**Calculated band gaps of crystals with the rock-salt structure**

With TPSS in Quantum ESPRESSO 7.5, the band gaps were calculated for 10 crystals with the rock-salt structure, and the table collects the results. The crystal structures had been relaxed beforehand with PBE. Unlike the other columns, the mean atomic mass is fixed by the formula alone.

```
crystal,band gap (eV),mean atomic mass (u)
AgBr,0.832,93.89
AgCl,1.065,71.66
AgF,0.000,63.43
NiSi,0.000,43.39
ZnO,0.899,40.69
CaSi,0.000,34.08
MgS,3.164,28.18
NaF,6.641,20.99
MgO,4.782,20.15
LiF,9.157,12.97
```

Crystals with a higher mean atomic mass tend to have a smaller band gap. The tendency does not hold for AgCl and CaSi: the mean atomic mass of AgCl is higher (71.66 u against 34.08 u), but its band gap, 1.065 eV, is larger than that of CaSi, 0.000 eV. Moving one element down its group, as in AgF 0.000 eV, AgCl 1.065 eV, AgBr 0.832 eV, gives no steady trend in the band gap. Among the crystals, 3 contain fluorine. Their mean band gap is 5.266 eV, that of the others 1.535 eV.